This table covers 8 films with (11-20) faces that contain silver. It gives their work function and maximum atomic spin moment, calculated with PBEsol. The program was VASP 6.6.1.

```
crystal	crystal structure	film	work function (eV)	max. spin moment of an atom (μB)
NiAg(11-20)	WC type	8.1 Å	4.366	0.5
Ni3Cu2Ag(11-20)	–	7 Å, Ag at the surface	4.428	0.5
CoCu2Ag(11-20)	P-6m2	5.2 Å	4.420	1.7
Co3CuAg2(11-20)	–	8 Å, Cu at the surface	4.498	1.8
CoAg(11-20)	R-3m	9.3 Å	4.334	1.8
CoCuAg(11-20)	P3m1	4.0 Å	4.478	1.9
CrAgS2(11-20)	R3m	5.2 Å	4.992	3.0
CrAgTe2(11-20)	P-3m1	8.3 Å	4.811	3.2
```

As a rule, the work function is larger where the maximum atomic spin moment is larger. The rule is not strict. Compare CoAg(11-20) and Ni3Cu2Ag(11-20). The maximum atomic spin moment of CoAg(11-20) is larger: 1.8 μB against 0.5 μB. But its work function is smaller: 4.334 eV against 4.428 eV.